# Crystals that contain aluminium: bulk modulus, formation energy and minimum optical phonon frequency

For 7 crystals that contain aluminium, bulk modulus, formation energy and minimum optical phonon frequency as calculated with PBEsol using VASP 6.6.1.

| crystal | structure | bulk modulus (GPa) | formation energy (eV/atom) | min. optical phonon at Γ (cm⁻¹) |
|---|---|---|---|---|
| AlGaB2P4 | P-42m | 116 | -0.22 | 146 |
| Al5Ru | Pmmm | 124 | -0.24 | 131 |
| AlGa2P2N | I-4m2 | 105 | -0.34 | 109 |
| Al4PN3 | R3m | 148 | -1.03 | 95 |
| Al7Sn | P4/mmm | 69 | 0.07 | 82 |
| GaAlAs2 | Pmc2_1 | 71 | -0.36 | 56 |
| AlGaAg2O4 | P-3m1 | 163 | -1.69 | 41 |

Bulk modulus tends to fall as formation energy rises in this table. An exception is AlGaB2P4: its formation energy is higher than that of GaAlAs2 (-0.22 eV/atom against -0.36 eV/atom), yet its bulk modulus is higher (116 GPa against 71 GPa). The highest formation energy belongs to Al7Sn at 0.07 eV/atom, the lowest formation energy to AlGaAg2O4 at -1.69 eV/atom.